### Crystals of space group P4/nmm: volume per atom and density of states near the Fermi level

Calculations with WC in SIESTA 5.4.2 gave volume per atom and density of states near the Fermi level for 18 crystals of space group P4/nmm. The results are listed below. The mean atomic mass comes from the formula, not from the calculations.

| crystal | volume per atom (Å³) | mean atomic mass (u) | DOS within 0.2 eV of the Fermi level (states/eV per atom) |
|---|---|---|---|
| LaZn2InAs | 21.46 | 92 | 0.4 |
| ZrCuSiP | 14.98 | 53 | 0.2 |
| Ta2CN | 10.80 | 97 | 0.3 |
| LaAlGe | 22.54 | 80 | 0.7 |
| AlAuTeSe | 22.85 | 108 | 0.3 |
| NaInSi | 24.56 | 55 | 0.2 |
| NaAlSi | 20.69 | 26 | 0.2 |
| LaZn2GaAs | 19.62 | 83 | 0.3 |
| TiCd | 18.05 | 80 | 0.6 |
| TiAg | 16.63 | 78 | 0.5 |
| AlCu | 13.24 | 45 | 0.2 |
| LiTi | 17.85 | 27 | 0.9 |
| MgAlSi | 18.07 | 26 | 0.3 |
| CaBe2Ge2 | 15.61 | 41 | 0.2 |
| YPt2Si2 | 17.12 | 107 | 0.5 |
| LaPt2Si2 | 18.17 | 117 | 0.5 |
| NaFeAs | 17.21 | 51 | 0.5 |
| BaNiS2 | 20.84 | 65 | 0.5 |

NaInSi has the largest volume per atom in the table, 24.56 Å³. The smallest volume per atom belongs to Ta2CN, with 10.80 Å³. The mean atomic mass varies without clear relation to the volume per atom. TiCd and LiTi almost match in volume per atom (18.05 Å³, 17.85 Å³). In mean atomic mass they differ clearly (80 u, 27 u).